Computed density of states near the Fermi level and volume per atom for crystals that contain iridium

Listed below are 9 crystals that contain iridium together with their density of states near the Fermi level and volume per atom, as calculated with HSE06 using the unnamed plane-wave code. The column with the mean atomic mass is derived from the formula and not from any calculation.

```
crystal,mean atomic mass (u),DOS within 0.2 eV of the Fermi level (states/eV per atom),volume per atom (Å³)
IrPb (NiAs type),200,0.30,20.668
Pt3Ir (P4/mmm),194,1.01,14.864
IrW (Cmmm),188,0.54,14.924
Ta3Ir (Pm-3n),184,0.21,16.912
TiIr3 (Cu3Au type),156,0.49,14.096
IrMo (Pmma),144,0.53,14.488
IrGe (C2/m),132,0.26,15.844
IrRu3 (P6_3/mmc),124,0.68,13.368
Zr3Al3PdIr2 (P-62m),94,0.38,17.275
```

The volume per atom and the density of states near the Fermi level tend to move in opposite directions: where the volume per atom is larger, the density of states near the Fermi level is mostly lower. IrPb and Ta3Ir run against this tendency. IrPb has the larger volume per atom of the two (20.668 Å³ and 16.912 Å³), while its density of states near the Fermi level is higher (0.30 states/eV per atom and 0.21 states/eV per atom). The density of states near the Fermi level ranges from 0.21 states/eV per atom for Ta3Ir to 1.01 states/eV per atom for Pt3Ir.